We report the maximum atomic spin moment, volume per atom, band gap on the k-point mesh and formation energy of 12 crystals that contain iron. The values were obtained from PBE+U calculations in VASP. Zero stands for any gap under 0.1 eV.

```
crystal	structure	max. spin moment of an atom (μB)	volume per atom (Å³)	gap on the k-point mesh (eV)	formation energy (eV/atom)
RbFeB3O6	P-1	3.74	14.10	3.6	-2.583
La3ZrFe5O14	P321	4.23	13.92	2.9	-2.706
K2Ta4Fe2O13	C2/m	3.74	14.60	2.3	-2.889
Li3TiFe3O8	R-3m	4.28	10.12	2.1	-2.236
MgMnFe4O8	F-43m	4.47	11.29	1.6	-1.977
ZnFe4CoO8	F-43m	4.30	11.08	1.3	-1.688
Zn3InFeO6	Cm	4.22	12.41	1.3	-1.808
CsNa7Fe2O6	C2/m	3.68	17.00	1.2	-1.545
Cs3Fe2O4	Cmcm	3.72	22.38	0.8	-1.541
Gd2FeNi3	P6_3/mmc	7.04	16.13	0.0	-0.248
NbFeO2F2	Imma	3.77	12.46	0.0	-2.583
GdLu2Fe7Si2	P6_3/mmc	7.07	14.87	0.0	-0.370
```

There is a tendency for the formation energy to be lower where the band gap on the k-point mesh is larger. The tendency does not hold for ZnFe4CoO8 and NbFeO2F2. Although ZnFe4CoO8 has a larger band gap on the k-point mesh, 1.3 eV compared with 0.0 eV, its formation energy of -1.688 eV/atom is higher than the -2.583 eV/atom of NbFeO2F2.